Calculated values of lattice parameter a and formation energy are given for 8 crystals of space group Pm-3m that contain selenium. The calculations used MACE-MPA-0 in MACE 0.3.16.

\begin{tabular}{lrr}
\hline
crystal & a (Å) & formation energy (eV/atom) \\
\hline
Ca4Te3Se & 6.302 & -1.744 \\
BaCd3Se4 & 6.058 & -0.727 \\
Ba4Te3Se & 6.989 & -1.848 \\
MgSn3Se4 & 5.941 & -0.582 \\
Li8Se3S & 5.971 & -1.282 \\
YBi3Se4 & 6.083 & -0.484 \\
Sr4Te3Se & 6.625 & -1.821 \\
Ge3SnSe4 & 5.761 & -0.250 \\
\hline
\end{tabular}

Of all the entries, Ba4Te3Se has the largest lattice parameter a, at 6.989 Å. The smallest lattice parameter a, 5.761 Å, is found for Ge3SnSe4. On the whole, the formation energy falls as the lattice parameter a rises. For YBi3Se4 and Li8Se3S the order is different: YBi3Se4 has the larger lattice parameter a (6.083 Å versus 5.971 Å), while its formation energy (-0.484 eV/atom) is higher than that of Li8Se3S (-1.282 eV/atom).